A table of formation energy, volume per atom, density of states at the Fermi level and density for crystals that contain silicon

For 6 crystals that contain silicon, formation energy, volume per atom, density of states at the Fermi level and density were computed with the unnamed plane-wave code at the PBE level and are collected below.

| crystal | structure | formation energy (eV/atom) | volume per atom (Å³) | DOS at the Fermi level (states/eV per atom) | density (g/cm³) |
|---|---|---|---|---|---|
| Si2GeC | P6_3mc | 0.36 | 15.489 | 0.19 | 3.774 |
| PdPtIr2Si4 | Pm | −0.69 | 14.882 | 0.14 | 11.134 |
| NiPtSiGe | Pm | −0.48 | 14.684 | 0.32 | 10.022 |
| Al4SiC2 | R3m | 0.18 | 14.092 | 0.48 | 2.694 |
| NiPtSi2 | Pmc2_1 | −0.59 | 13.770 | 0.24 | 9.344 |
| Ni2SiGe | P2_1/m | −0.40 | 12.983 | 0.27 | 6.974 |

Crystals with a higher density tend to have a lower formation energy. Compared with Al4SiC2, Si2GeC has a higher density (3.774 g/cm³ versus 2.694 g/cm³) and yet a higher formation energy (0.36 eV/atom versus 0.18 eV/atom). With 11.134 g/cm³, the density of PdPtIr2Si4 is the highest in the set. At the other end, Al4SiC2 has 2.694 g/cm³.